Crystals that contain oxygen and their minimum direct gap, effective electron mass and effective hole mass

This table gives calculated minimum direct gap, effective electron mass and effective hole mass for 16 crystals that contain oxygen. All values come from PBE calculations that we run in CP2K 2026.2. We first relax all structures with PBEsol and then carry out the calculations on them.

| crystal | minimum direct gap (eV) | electron mass (mₑ) | hole mass (mₑ) |
|---|---|---|---|
| Ca6HfO8 (Fm-3m) | 4.155 | 0.66 | 1.23 |
| Sr2HfSnO6 (Fm-3m) | 4.104 | 0.36 | 1.22 |
| Li2TaNbO6 (C2) | 3.905 | 1.71 | 1.49 |
| Mg4ZnO5 (C2/m) | 3.822 | 0.32 | 1.16 |
| Zr2HfTiO8 (I-42m) | 3.549 | 3.04 | 1.58 |
| LuScAl2O6 (I-42m) | 3.051 | 1.20 | 1.13 |
| KY2AgO4 (C2/m) | 2.589 | 0.45 | 1.74 |
| Zr3GeO8 (Cmmm) | 2.312 | 0.70 | 2.03 |
| GaInO3 (R-3) | 1.882 | 0.18 | 1.72 |
| LuGa2InO6 (P-3m1) | 1.849 | 0.27 | 2.55 |
| ScAl2InO6 (I-42m) | 1.802 | 0.54 | 0.99 |
| BaSn2PbO6 (Amm2) | 1.672 | 0.23 | 1.41 |
| LiCoO2 (R-3m) | 1.186 | 1.57 | 3.80 |
| Al3BiO6 (Pm) | 0.854 | 0.70 | 1.02 |
| SiGe2PbO8 (Cmmm) | 0.800 | 0.19 | 1.55 |
| CaHfO2 (R3m) | 0.729 | 0.78 | 1.29 |

In this table, the minimum direct gap and the effective electron mass show no clear relation. The largest minimum direct gap we find is that of Ca6HfO8, 4.155 eV, and the smallest minimum direct gap is that of CaHfO2, 0.729 eV.